The following table gives distance to the site's neighbours and maximum gap near the Fermi level for 10 point defects in crystals that contain germanium. The values were obtained from PBEsol calculations performed with VASP.

```json
[
  {"crystal": "Ge2SiN4", "crystal structure": "P2_1/m", "defect": "Al-doped, cell of 28 atoms", "mean distance to neighbours (Å)": 1.8437, "max. gap near the Fermi level (eV)": 2.88},
  {"crystal": "SiGe5N8", "crystal structure": "F-43m", "defect": "Ga-doped, cell of 28 atoms", "mean distance to neighbours (Å)": 1.9215, "max. gap near the Fermi level (eV)": 1.95},
  {"crystal": "Mg4Si2GeSnN8", "crystal structure": "P1", "defect": "Sb-doped, cell of 32 atoms", "mean distance to neighbours (Å)": 2.0832, "max. gap near the Fermi level (eV)": 1.88},
  {"crystal": "Si4GeC5", "crystal structure": "Imm2", "defect": "12.5% B", "mean distance to neighbours (Å)": 1.7311, "max. gap near the Fermi level (eV)": 1.06},
  {"crystal": "Ge5SnN8", "crystal structure": "R-3m", "defect": "O-doped, cell of 28 atoms", "mean distance to neighbours (Å)": 2.1152, "max. gap near the Fermi level (eV)": 0.83},
  {"crystal": "SiGe2SnO8", "crystal structure": "C2/m", "defect": "12.5% Cl", "mean distance to neighbours (Å)": 2.4756, "max. gap near the Fermi level (eV)": 0.72},
  {"crystal": "Ga2In2GeO8", "crystal structure": "Cm", "defect": "Hg-doped, cell of 26 atoms", "mean distance to neighbours (Å)": 2.3243, "max. gap near the Fermi level (eV)": 0.62},
  {"crystal": "ZnCu2GeS4", "crystal structure": "I-42m", "defect": "In-doped, cell of 40 atoms", "mean distance to neighbours (Å)": 2.4510, "max. gap near the Fermi level (eV)": 0.45},
  {"crystal": "Si3Ge", "crystal structure": "Pm", "defect": "Al-doped, cell of 24 atoms", "mean distance to neighbours (Å)": 2.4279, "max. gap near the Fermi level (eV)": 0.23},
  {"crystal": "Si3Ge4Sn", "crystal structure": "Pmm2", "defect": "Al-doped, cell of 32 atoms", "mean distance to neighbours (Å)": 2.4512, "max. gap near the Fermi level (eV)": 0.23}
]
```

Of all entries, the distance to the site's neighbours is largest for SiGe2SnO8 with 12.5% Cl, at 2.4756 Å, and smallest for Si4GeC5 with 12.5% B, at 1.7311 Å. Crystals with a larger distance to the site's neighbours tend to have a smaller maximum gap near the Fermi level. The tendency does not hold for SiGe2SnO8 with 12.5% Cl compared with Al-doped Si3Ge. Although the distance to the site's neighbours of SiGe2SnO8 with 12.5% Cl is larger, 2.4756 Å as opposed to 2.4279 Å, its maximum gap near the Fermi level of 0.72 eV is larger than the 0.23 eV of Al-doped Si3Ge. A further exception concerns Ga-doped SiGe5N8 and Si4GeC5 with 12.5% B. Ga-doped SiGe5N8 has the larger distance to the site's neighbours (1.9215 Å against 1.7311 Å), yet its maximum gap near the Fermi level (1.95 eV) is larger than that of Si4GeC5 with 12.5% B (1.06 eV).